### Computed values of mean nearest-neighbour distance and band gap, films that contain selenium

The table below lists 12 films that contain selenium with their mean nearest-neighbour distance and band gap. All values were calculated with PBEsol in VASP 6.6.1.

```json
[
  {"crystal": "Si3SeO5(110)", "crystal structure": "–", "film": "9 Å, Se at the surface", "mean nearest-neighbour distance (Å)": 1.84, "band gap (eV)": 0.00},
  {"crystal": "Cu2SiSeS2(010)", "crystal structure": "Imm2", "film": "11.0 Å", "mean nearest-neighbour distance (Å)": 2.18, "band gap (eV)": 0.40},
  {"crystal": "Mg2Zn3Se2S3(11-20)", "crystal structure": "R3m", "film": "3.9 Å", "mean nearest-neighbour distance (Å)": 2.32, "band gap (eV)": 2.92},
  {"crystal": "CoSe(10-10)", "crystal structure": "NiAs type", "film": "6.2 Å", "mean nearest-neighbour distance (Å)": 2.35, "band gap (eV)": 0.00},
  {"crystal": "Cu2GeSe3(010)", "crystal structure": "Cc", "film": "5.9 Å", "mean nearest-neighbour distance (Å)": 2.38, "band gap (eV)": 0.00},
  {"crystal": "ZnHgSeS(11-20)", "crystal structure": "P3m1", "film": "10.1 Å", "mean nearest-neighbour distance (Å)": 2.41, "band gap (eV)": 1.05},
  {"crystal": "Ag2Se(100)", "crystal structure": "Cmcm", "film": "6.9 Å", "mean nearest-neighbour distance (Å)": 2.54, "band gap (eV)": 1.12},
  {"crystal": "ZrHfSe4(100)", "crystal structure": "I-4m2", "film": "7.9 Å", "mean nearest-neighbour distance (Å)": 2.54, "band gap (eV)": 0.38},
  {"crystal": "CdSe(110)", "crystal structure": "zinc blende", "film": "8.6 Å", "mean nearest-neighbour distance (Å)": 2.59, "band gap (eV)": 1.35},
  {"crystal": "Mg3ZnSe4(11-20)", "crystal structure": "R-3m", "film": "5.7 Å", "mean nearest-neighbour distance (Å)": 2.60, "band gap (eV)": 0.00},
  {"crystal": "YSe(001)", "crystal structure": "rock salt", "film": "14.2 Å", "mean nearest-neighbour distance (Å)": 2.80, "band gap (eV)": 0.00},
  {"crystal": "LaPbSe2(110)", "crystal structure": "–", "film": "8 Å, Pb at the surface", "mean nearest-neighbour distance (Å)": 2.96, "band gap (eV)": 0.00}
]
```

LaPbSe2(110) has the largest mean nearest-neighbour distance of all entries (2.96 Å), while Si3SeO5(110) has the smallest (1.84 Å). The band gap does not follow the mean nearest-neighbour distance in any clear way in this set. Compare CdSe(110) and Mg3ZnSe4(11-20): with a mean nearest-neighbour distance of 2.59 Å and 2.60 Å, they are very close, yet the band gap is 1.35 eV for one and 0.00 eV for the other.